## Calculated ionisation energy, surface energy, electron affinity and band gap of films that contain aluminium

Here we consider 10 films that contain aluminium and report their ionisation energy, surface energy, electron affinity and band gap, which were calculated at the PBEsol level with Quantum ESPRESSO.

| crystal | crystal structure | film | ionisation energy (eV) | surface energy (J/m²) | electron affinity (eV) | band gap (eV) |
|---|---|---|---|---|---|---|
| Sc3Al2N5(010) | Immm | 4.4 Å | 3.815 | 1.196 | 2.66 | 1.159 |
| YAl2InN4(11-20) | R3m | 7.8 Å | 4.011 | 1.759 | 3.19 | 0.820 |
| GaAlN2(010) | Pmc2_1 | 16.3 Å | 5.897 | 1.837 | 3.53 | 2.365 |
| AlIn4P5(11-20) | R3m | 4.1 Å | 5.524 | 0.592 | 3.72 | 1.809 |
| Al2GaInP4(11-20) | P3m1 | 9.8 Å | 5.512 | 0.747 | 4.01 | 1.501 |
| AlCuSe2(110) | I-42d | 7.9 Å | 5.372 | 0.460 | 4.04 | 1.332 |
| AlGa2As2P(010) | Imm2 | 7.9 Å | 5.187 | 0.783 | 4.21 | 0.972 |
| AlGa3In2N6(10-10) | P31m | 9.9 Å | 5.461 | 1.601 | 4.24 | 1.219 |
| AlGaInN3(11-20) | P3m1 | 6.5 Å | 5.493 | 1.630 | 4.33 | 1.165 |
| AlInS3(11-20) | R3c | 6.3 Å | 6.122 | 0.560 | 4.88 | 1.241 |

In terms of band gap, the table spans from YAl2InN4(11-20), at 0.820 eV, up to GaAlN2(010), at 2.365 eV. On the whole, the band gap is larger where the ionisation energy is higher, although the trend is not strict. Not every pair follows this pattern. Although AlGaInN3(11-20) has a higher ionisation energy than AlCuSe2(110), 5.493 eV versus 5.372 eV, its band gap of 1.165 eV is smaller than that of AlCuSe2(110), which is 1.332 eV. A similar ionisation energy does not guarantee a similar band gap. For AlIn4P5(11-20) and AlGaInN3(11-20), the ionisation energies are 5.524 eV and 5.493 eV, while the band gaps are 1.809 eV and 1.165 eV.